Table of density of states near the Fermi level, volume per atom and density for a set of crystals that contain thorium

For 11 crystals that contain thorium, the density of states near the Fermi level, volume per atom and density have been calculated with r2SCAN, using the unnamed plane-wave code. The results are collected in the table below.

\begin{tabular}{lrrr}
\hline
crystal & DOS within 0.2 eV of the Fermi level (states/eV per atom) & volume per atom (Å³) & density (g/cm³) \\
\hline
ThAsTe (P4/nmm) & 0.26 & 27.67 & 8.693 \\
ThZnIr (P-62m) & 0.64 & 20.44 & 13.260 \\
ThInIr (P-62m) & 0.64 & 22.71 & 13.139 \\
ThAlIr (P-62m) & 0.53 & 20.65 & 12.096 \\
ThCu2Si2 (I4/mmm) & 0.27 & 16.53 & 8.346 \\
ThGa2Ru2 (I4/mmm) & 0.39 & 18.23 & 10.453 \\
ThBi (CsCl type) & 1.00 & 30.56 & 11.982 \\
Th2Au3Pd (P-6m2) & 0.71 & 22.45 & 14.316 \\
ThCu2Ge2 (I4/mmm) & 0.31 & 17.54 & 9.550 \\
ThRu2Pb2 (I4/mmm) & 0.49 & 22.92 & 12.297 \\
ThGaIr (P-62m) & 0.57 & 20.55 & 13.306 \\
\hline
\end{tabular}

At the upper end of the range, ThBi reaches a density of states near the Fermi level of 1.00 states/eV per atom. At the lower end stands ThAsTe, with 0.26 states/eV per atom. In general, the higher the density, the higher the density of states near the Fermi level, with some exceptions. ThGaIr and ThBi form an exception: the higher density belongs to ThGaIr (13.306 g/cm³, compared with 11.982 g/cm³), whereas its density of states near the Fermi level (0.57 states/eV per atom) is lower than that of ThBi (1.00 states/eV per atom).